## Crystals that contain oxygen: band gap, electronic permittivity and effective hole mass

The table lists the band gap, electronic permittivity and effective hole mass of 6 crystals that contain oxygen, calculated with PBE in the unnamed plane-wave code. The geometries used here had been relaxed with PBEsol.

```
crystal  structure  band gap (eV)  electronic relative permittivity  hole mass (mₑ)
TiSi2O6         C2           4.31                               2.9             2.7
Si3GeO8       C2/m           3.90                               3.7             1.3
TiO2      I4_1/amd           2.15                               6.6             1.4
HfO2      I4_1/amd           4.49                               4.1             1.1
Li2PNO2     Cmc2_1           5.88                               3.0             4.9
MgSnO3         R-3           2.81                               3.9             1.9
```

In most cases, a crystal with a higher electronic permittivity has a smaller effective hole mass. Compared with Si3GeO8, TiO2 has the higher electronic permittivity (6.6 against 3.7) and still the larger effective hole mass (1.4 mₑ against 1.3 mₑ). Of the crystals listed, TiO2 has the highest electronic permittivity, at 6.6, and TiSi2O6 the lowest, at 2.9.